**A table of point defects in crystals that contain copper and their distance to the site's neighbours and change in volume per atom**

This table collects 8 point defects in crystals that contain copper together with their distance to the site's neighbours and change in volume per atom. The values come from calculations with BEEF-vdW, run in VASP.

| crystal | crystal structure | defect | mean distance to neighbours (Å) | change in volume (%) |
|---|---|---|---|---|
| Al3Cu2 | P-3m1 | In-doped, cell of 30 atoms | 2.65 | 2.28 |
| Cu3SbS4 | I-42m | Bi-doped, cell of 32 atoms | 2.64 | 1.14 |
| TiAlCu2 | Heusler | Zn-doped, cell of 32 atoms | 2.63 | -0.16 |
| Cu2ZnSnS4 | I-4 | Ga-doped, cell of 40 atoms | 2.34 | 2.37 |
| ZnCu2GeS4 | I-42m | In-doped, cell of 40 atoms | 2.49 | 1.38 |
| CuPt7 | Fm-3m | Pd-doped, cell of 32 atoms | 2.80 | -0.06 |
| V3Cu2 | I4/mmm | Zn-doped, cell of 25 atoms | 2.76 | 0.68 |
| SrCuSb | P6_3/mmc | 12.5% Lu | 3.32 | -3.24 |

The distance to the site's neighbours and the change in volume per atom tend to move in opposite directions: where the distance to the site's neighbours is larger, the change in volume per atom is mostly smaller. The trend is not followed by In-doped Al3Cu2 and Zn-doped TiAlCu2. The distance to the site's neighbours of In-doped Al3Cu2 is larger (2.65 Å, against 2.63 Å for Zn-doped TiAlCu2), while the change in volume per atom of In-doped Al3Cu2, at 2.28 %, is larger than the -0.16 % of Zn-doped TiAlCu2. The largest distance to the site's neighbours belongs to SrCuSb with 12.5% Lu (3.32 Å), and the smallest to Ga-doped Cu2ZnSnS4 (2.34 Å).